**Calculated density and lattice parameter a for crystals of space group Pmn2_1 that contain arsenic**

For 10 crystals of space group Pmn2_1 that contain arsenic, the table gives the density and lattice parameter a as calculated with LDA in CP2K 2026.2. The formula gives the mean atomic mass directly, independent of the calculations.

```
crystal,density (g/cm³),a (Å),mean atomic mass (u)
GaAlAs2,4.597,3.98,62
Zr2SiAs,6.770,3.94,71
Ga2AsP,4.871,3.90,61
Al2AsP,3.142,3.91,40
Al3AsP2,2.906,3.89,36
AlInAsP,4.387,4.03,62
GaIn2Sb2As,5.772,4.38,103
FeSbAs,8.347,2.99,84
In2AsP,5.308,4.20,84
Al2SbAs,4.129,4.15,63
```

On the whole, the crystals with the higher density also have the higher mean atomic mass. The tendency fails for Ga2AsP against Al2SbAs: the density of Ga2AsP is higher (4.871 g/cm³ versus 4.129 g/cm³), and still its mean atomic mass is lower (61 u versus 63 u).

Why is Al2SbAs less dense than Ga2AsP although its atoms are heavier? Density equals mean atomic mass over volume per atom, and the volume per atom of Al2SbAs is 25.198 Å³, against 20.911 Å³ for Ga2AsP. That larger volume more than makes up for the heavier atoms. Splitting the table, we find a mean density of 3.832 g/cm³ among the 5 crystals that contain aluminium and 6.214 g/cm³ among the remaining ones.